Films that contain bismuth: surface energy and mean nearest-neighbour distance

Calculation setup: PBEsol, code VASP. The table gives surface energy and mean nearest-neighbour distance for 9 films that contain bismuth.

| crystal | crystal structure | film | surface energy (J/m²) | mean nearest-neighbour distance (Å) |
|---|---|---|---|---|
| ZrCoBi(110) | half-Heusler | 6.5 Å | 1.7 | 2.57 |
| TiCoBi(110) | half-Heusler | 6.3 Å | 1.7 | 2.47 |
| Ca4Bi2O(100) | I4/mmm | 11.8 Å | 0.9 | 2.67 |
| LiLaBi2(100) | P4/nmm | 4.5 Å | 0.7 | 2.93 |
| LiBi(110) | P4/mmm | 9.4 Å | 0.5 | 3.03 |
| Bi3Se2S(11-20) | P-3m1 | 9.0 Å | 0.4 | 2.72 |
| BaSrBi(100) | I4/mmm | 10.2 Å | 0.4 | 3.42 |
| BiSb(001) | P2/m | 12.8 Å | 0.3 | 2.95 |
| InBi(110) | zinc blende | 4.8 Å | 0.3 | 2.88 |

There is an inverse tendency between surface energy and mean nearest-neighbour distance. Where the surface energy is higher, the mean nearest-neighbour distance is mostly smaller. The tendency breaks for LiBi(110) and InBi(110). Although the surface energy of LiBi(110) (0.5 J/m²) is higher than that of InBi(110) (0.3 J/m²), the mean nearest-neighbour distance of LiBi(110) (3.03 Å) is larger than that of InBi(110) (2.88 Å). LiLaBi2(100) and Bi3Se2S(11-20) are another exception: LiLaBi2(100) has the higher surface energy (0.7 J/m² against 0.4 J/m²), yet its mean nearest-neighbour distance is larger (2.93 Å against 2.72 Å).